## Density and bulk modulus across crystals of two elements

Calculations with rVV10, run in Quantum ESPRESSO 7.5, supply the density and bulk modulus of the 7 crystals of two elements in the table. The formula alone determines the mean atomic mass, so this column is not a calculated result.

```
crystal            mean atomic mass (u)  density (g/cm³)  bulk modulus (GPa)
MgS (zinc blende)                 28.18              2.0                  57
Li3Sb (Fm-3m)                     35.65              3.3                  32
MgO (rock salt)                   20.15              3.5                 153
ScN (rock salt)                   29.48              4.2                 198
Li3Bi (Fm-3m)                     57.45              5.0                  28
MoSe2 (R3m)                       84.63              6.6                  51
CdO (rock salt)                   64.20              7.8                 130
```

MgS has the lowest density of the set and CdO the highest, with 2.0 g/cm³ and 7.8 g/cm³. A higher density usually goes with a higher mean atomic mass, although the trend is not strict.

MgO and MgS run against this trend: MgO has the higher density (3.5 g/cm³ against 2.0 g/cm³), yet its mean atomic mass is lower, 20.15 u against 28.18 u. Although its atoms are heavier, MgS is less dense than MgO. The reason is the volume per atom, which is 22.98 Å³ for MgS and 9.61 Å³ for MgO.